The band gap and mean nearest-neighbour distance of films that contain indium

We calculated the band gap and mean nearest-neighbour distance of 10 films that contain indium with PBE, using VASP, and collect the results here.

```
crystal,crystal structure,film,band gap (eV),mean nearest-neighbour distance (Å)
Mg2Al3In(11-20),–,"9 Å, In at the surface",0.0,2.87
Lu2Ga3In3(111),–,"10 Å, In at the surface",0.0,2.94
AlInSbN3(100),–,"10 Å, Sb at the surface",1.9,1.98
In3Ag2(001),–,"12 Å, Ag at the surface",0.0,3.03
SrIn2Pt(001),Cmcm,12.0 Å,0.0,2.89
InAgS2(11-20),R-3m,7.6 Å,2.6,2.37
Li3Be5In2As5(100),–,"9 Å, In at the surface",0.0,2.44
AlIn2(001),–,"14 Å, Al at the surface",0.0,3.20
In2Ni(101),I4/mcm,8.4 Å,0.0,2.64
InSb2(10-11),–,"11 Å, In at the surface",0.0,2.86
```

Of all the crystals listed, AlIn2(001) has the largest mean nearest-neighbour distance (3.20 Å) and AlInSbN3(100) the smallest (1.98 Å). On the whole, a larger mean nearest-neighbour distance goes with a smaller band gap, but not in every case. The trend does not hold for InAgS2(11-20) and AlInSbN3(100). With 2.37 Å against 1.98 Å, InAgS2(11-20) has the larger mean nearest-neighbour distance, and still its band gap, at 2.6 eV, is larger than that of AlInSbN3(100), at 1.9 eV.